For 7 crystals of space group C2 we calculated the formation energy, mean nearest-neighbour distance and density with r2SCAN, using VASP, and the results are collected in the following table. The column with the mean atomic mass needs no calculation, since the formula fixes it.

| crystal | formation energy (eV/atom) | mean nearest-neighbour distance (Å) | density (g/cm³) | mean atomic mass (u) |
|---|---|---|---|---|
| ZrSi2GeO8 | −2.797 | 1.659 | 2.96 | 29.00 |
| Si4Se7S | −0.534 | 2.252 | 3.72 | 58.10 |
| Mg10TlPb | −0.022 | 3.160 | 3.94 | 54.55 |
| Si3Ge3N8 | −0.687 | 1.760 | 4.73 | 29.59 |
| Ti2Ta2NbVSi12 | −0.489 | 2.538 | 6.18 | 52.14 |
| Zr2Hf3Ti2Si5 | −0.409 | 2.723 | 7.49 | 79.51 |
| Zr2Ti2Pt3Si5 | −0.569 | 2.496 | 8.58 | 83.65 |

The highest formation energy belongs to Mg10TlPb (−0.022 eV/atom). The lowest formation energy belongs to ZrSi2GeO8 (−2.797 eV/atom). On the whole, the formation energy goes up with the mean nearest-neighbour distance: where the mean nearest-neighbour distance is larger, the formation energy tends to be higher too. The tendency does not hold everywhere. Compare Zr2Ti2Pt3Si5 and Si4Se7S: the mean nearest-neighbour distance is 2.496 Å for Zr2Ti2Pt3Si5 and 2.252 Å for Si4Se7S, while the formation energy is −0.569 eV/atom for Zr2Ti2Pt3Si5 and −0.534 eV/atom for Si4Se7S, so the formation energy of Zr2Ti2Pt3Si5 is lower. The 3 crystals that contain zirconium have a mean formation energy of −1.258 eV/atom, the others one of −0.433 eV/atom.